Minimum direct gap and volume per atom of crystals that contain hafnium

This table holds minimum direct gap and volume per atom for 11 crystals that contain hafnium, each obtained from PBEsol calculations run in VASP.

```
crystal            minimum direct gap (eV)  volume per atom (Å³)
HfGeO4 (Pc)                           3.66                 10.35
MgSc2HfO6 (Imm2)                      3.01                 11.79
Hf2TiGeO8 (P-42m)                     2.88                 10.13
HfTiO4 (P2_12_12)                     2.72                 11.10
ZrHf2SnO8 (P-4m2)                     2.63                 11.07
ZrHf2Si3N8 (P1)                       2.61                 11.53
ZrHf2Pb3O9 (Cmmm)                     2.38                 14.00
ZrHf2TiO8 (P-4m2)                     2.32                 10.60
HfSnO4 (Imma)                         2.30                 15.12
BaHfN2 (P4/nmm)                       1.12                 17.45
Zr2HfTiS8 (P-42m)                     0.60                 19.43
```

Where the volume per atom is larger, the minimum direct gap is usually smaller. The trend breaks for MgSc2HfO6 and ZrHf2TiO8. Although the volume per atom of MgSc2HfO6 is larger, at 11.79 Å³ against 10.60 Å³, its minimum direct gap of 3.01 eV is larger than the 2.32 eV of ZrHf2TiO8. The minimum direct gap is largest for HfGeO4 at 3.66 eV and smallest for Zr2HfTiS8 at 0.60 eV. Mean minimum direct gap: 2.74 eV for the 8 entries that contain oxygen, 1.44 eV for the rest.